**Crystals that contain silicon: density of states near the Fermi level and volume per atom**

Below are density of states near the Fermi level and volume per atom for 12 crystals that contain silicon. They come from calculations with r2SCAN, carried out in VASP. These results say nothing about whether every one of these crystals can actually be made, and some are known only from calculations.

```
crystal     structure  DOS within 0.2 eV of the Fermi level (states/eV per atom)  volume per atom (Å³)
FeSi2        fluorite                                                      0.838                 12.71
HfTi2WSi4        Pmm2                                                      0.501                 15.59
Ni2AuSi       Heusler                                                      0.481                 12.54
HfWSi4           Amm2                                                      0.422                 14.98
ZrTiVSi3         Amm2                                                      0.417                 15.51
ZrHfSi2          Pmmm                                                      0.398                 17.92
ZrTa3Si4         Pmmm                                                      0.344                 16.27
NiPdSi2          Pmmn                                                      0.254                 12.87
HfW2Si3Ge3       I4mm                                                      0.218                 15.00
VSiC2            P3m1                                                      0.209                 10.84
CoNiSi3Ge         R3m                                                      0.195                 13.14
Si5Ge2C3         Imm2                                                      0.109                 13.89
```

The highest density of states near the Fermi level in the table belongs to FeSi2 (0.838 states/eV per atom), the lowest to Si5Ge2C3 (0.109 states/eV per atom). In this table I see no clear relation between volume per atom and density of states near the Fermi level.